# Table of elastic constant C33, bulk modulus and volume per atom for crystals of four elements

Here I have collected elastic constant C33, bulk modulus and volume per atom for 8 crystals of four elements. All values were calculated with PBEsol, using VASP.

| crystal | C33 (GPa) | bulk modulus (GPa) | volume per atom (Å³) |
|---|---|---|---|
| ScZn2PN4 (I-4) | 271 | 175 | 11.25 |
| TiNbAlC (P-6m2) | 290 | 169 | 13.91 |
| Ba2CaWO6 (I4/m) | 241 | 123 | 14.60 |
| Be2SiSnP4 (I-4) | 144 | 87 | 17.96 |
| Be3Cd3SeS5 (P3m1) | 160 | 69 | 19.66 |
| Ga3In2As4P (I-4m2) | 100 | 65 | 24.29 |
| AlIn2SbP2 (P3m1) | 116 | 59 | 26.39 |
| Al2Ga2Sb3As (R3m) | 110 | 55 | 27.49 |

Bulk modulus and volume per atom put the crystals in precisely opposite orders. The highest bulk modulus in the table belongs to ScZn2PN4 (175 GPa), the lowest to Al2Ga2Sb3As (55 GPa).